# Crystals of space group P4/mmm that contain sodium, computed band gap and volume per atom

The table below lists the band gap and volume per atom of 12 crystals of space group P4/mmm that contain sodium, calculated with PBE in Quantum ESPRESSO. The mean atomic mass listed in the table is not a calculated result. It follows directly from the chemical formula.

```
crystal    band gap (eV)  volume per atom (Å³)  mean atomic mass (u)
NaLiH2               3.7                 11.45                   8.0
Na2HCl               3.3                 20.15                  20.6
NaLaZr2O6            3.2                 14.12                  44.0
BaNa4S2I2            2.1                 35.16                  60.8
NaAgCl2              1.4                 22.50                  50.4
NaCuCl2              0.2                 19.52                  39.4
CsNa3                0.0                 53.32                  50.5
NaRu2BiO6            0.0                 12.13                  53.0
KNaAu2               0.0                 26.74                 114.0
NaBi                 0.0                 29.01                 116.0
NaGaO2               0.0                 10.31                  31.2
NaAuCl2              0.0                 22.29                  72.7
```

Of the crystals in the table, CsNa3 has the largest volume per atom (53.32 Å³) and NaGaO2 the smallest (10.31 Å³). In most cases, a crystal with a higher mean atomic mass also has a larger volume per atom. Comparing NaRu2BiO6 with Na2HCl gives a counterexample. The mean atomic mass is higher for NaRu2BiO6 (53.0 u against 20.6 u), while the volume per atom is smaller (12.13 Å³ against 20.15 Å³). The same departure is seen for KNaAu2 relative to CsNa3. Although KNaAu2 has the higher mean atomic mass (114.0 u against 50.5 u for CsNa3), its volume per atom, 26.74 Å³, is smaller than that of CsNa3, which is 53.32 Å³. Along NaCuCl2 19.52 Å³, NaAgCl2 22.50 Å³, NaAuCl2 22.29 Å³, where a single element moves down its group, the volume per atom rises at some steps and falls at others. Averaged over the 3 crystals that contain oxygen, the volume per atom is 12.19 Å³. For the others the average is 26.68 Å³. For NaAgCl2 and CsNa3 the mean atomic mass is 50.4 u and 50.5 u, nearly equal, whereas the volume per atom is clearly different, 22.50 Å³ and 53.32 Å³. Measured band gaps are generally larger than those obtained with PBE.